**Mean nearest-neighbour distance, density of states near the Fermi level and work function across films that contain thorium**

Here we have 7 films that contain thorium, and for each one the table lists the mean nearest-neighbour distance, density of states near the Fermi level and work function, which we calculated with PBEsol in the unnamed plane-wave code.

```
crystal	crystal structure	film	mean nearest-neighbour distance (Å)	DOS within 0.2 eV of the Fermi level (states/eV per atom)	work function (eV)
ThN(001)	–	13 Å, Th at the surface	2.494	0.427	1.778
Th3Sc2N5(001)	–	13 Å, Sc at the surface	2.248	0.217	2.898
Th3Zr2N5(001)	–	13 Å, Zr at the surface	2.309	0.432	2.937
Th3Ti2N5(001)	–	13 Å, Ti at the surface	2.188	0.734	3.596
ThCd2(10-11)	P6/mmm	8.0 Å	3.018	0.922	3.669
ThOsSi3(100)	I4mm	8.4 Å	2.496	0.534	4.183
ThPt2B2C(100)	I4/mmm	5.7 Å	1.906	0.591	4.379
```

If you try to match work function against mean nearest-neighbour distance, nothing systematic comes out here. The mean nearest-neighbour distance spans from 1.906 Å for ThPt2B2C(100) up to 3.018 Å for ThCd2(10-11).